# Effective electron mass, effective hole mass and band gap across crystals that contain selenium

Below are effective electron mass, effective hole mass and band gap of 12 crystals that contain selenium, calculated with r2SCAN+D3(BJ) using GPAW 26.7.0. The structures were relaxed with PBE+D3(BJ) beforehand. The mean atomic mass is not a computed result, it follows from the formula.

```
crystal	electron mass (mₑ)	hole mass (mₑ)	mean atomic mass (u)	band gap (eV)
LiSe2ClO2 (Imm2)	1.6	1.12	38.72	0.9
HgPbSe2 (R3m)	0.6	0.49	141.43	0.7
Al4Te2SeS (P3m1)	0.6	0.41	59.27	1.2
AlGaIn4Se3S3 (Cm)	0.3	0.44	74.09	1.7
Sn2Se3S (P-3m1)	0.3	0.67	84.40	0.8
GaInSe2 (C2/m)	0.2	0.29	85.62	1.0
Ga6In2Se5S3 (P3m1)	0.2	0.33	71.19	1.2
In2SeS (P-3m1)	0.1	0.26	85.17	1.0
GaInSe2 (Pm)	0.1	0.22	85.62	0.9
GaIn3Se3S (P3m1)	0.1	0.24	85.39	0.8
GaIn3Se4 (Pm)	0.1	0.20	91.26	0.7
Ga2TeSe (P-6m2)	0.1	0.17	86.50	0.6
```

At 1.12 mₑ, the effective hole mass of LiSe2ClO2 is the largest here. The effective hole mass of Ga2TeSe, 0.17 mₑ, is the smallest. Where the effective electron mass is larger, the effective hole mass is mostly larger as well. An exception: Al4Te2SeS has a larger effective electron mass than Sn2Se3S (0.6 mₑ, 0.3 mₑ), and still its effective hole mass is smaller (0.41 mₑ, 0.67 mₑ). Averaged over the 7 crystals that contain gallium, the effective hole mass is 0.27 mₑ, against 0.59 mₑ for the rest.